# Calculated density of states near the Fermi level, minimum optical phonon frequency and basal-plane product of resistivity and mean free path for crystals of space group P4/mmm

Calculations with PBEsol in the unnamed plane-wave code gave the density of states near the Fermi level, minimum optical phonon frequency and basal-plane product of resistivity and mean free path of the 18 crystals of space group P4/mmm listed here. The mean atomic mass came from the formula alone and needed no calculation.

| crystal | DOS within 0.2 eV of the Fermi level (states/eV per atom) | min. optical phonon at Γ (cm⁻¹) | mean atomic mass (u) | basal-plane product of resistivity and mean free path (×10⁻¹⁶ Ω m²) |
|---|---|---|---|---|
| Ru2SiGe | 0.2 | 118.54 | 75.7 | 14.29 |
| TiTa3Ru2 | 0.7 | 87.04 | 132.1 | 12.21 |
| ZrNbC2 | 0.3 | 221.32 | 52.0 | 10.61 |
| Al2NiRu | 0.4 | 166.96 | 53.4 | 10.57 |
| NbRhIr2 | 0.4 | 140.43 | 145.1 | 10.48 |
| TaAl2Rh | 0.5 | 102.13 | 84.5 | 9.71 |
| Al2PtW | 0.5 | 87.59 | 108.2 | 9.69 |
| ZrVB2 | 0.4 | 202.76 | 40.9 | 9.57 |
| InAu2Pd | 0.4 | 74.25 | 153.8 | 9.30 |
| La2CuAu | 1.0 | 63.53 | 134.6 | 9.26 |
| Al2RhMo | 0.6 | 71.60 | 63.2 | 9.26 |
| Ta2AlRu3 | 0.8 | 87.17 | 115.3 | 8.70 |
| TaAlPt2 | 0.6 | 84.88 | 149.5 | 8.22 |
| Ti3Ru2Mo | 0.7 | 107.03 | 73.6 | 7.90 |
| Cu2AgIr | 0.6 | 25.03 | 106.8 | 7.57 |
| Nb3AlCu2 | 0.6 | 96.34 | 72.1 | 7.24 |
| Ti2CuAg | 1.3 | 104.35 | 66.8 | 5.31 |
| NbV3 | 1.7 | 156.08 | 61.4 | 3.97 |

The table showed a tendency for crystals of larger basal-plane product of resistivity and mean free path to have a lower density of states near the Fermi level. An exception was TiTa3Ru2: its basal-plane product of resistivity and mean free path of 12.21 ×10⁻¹⁶ Ω m² was larger than the 9.30 ×10⁻¹⁶ Ω m² of InAu2Pd, yet its density of states near the Fermi level, 0.7 states/eV per atom, was higher than that of InAu2Pd, 0.4 states/eV per atom.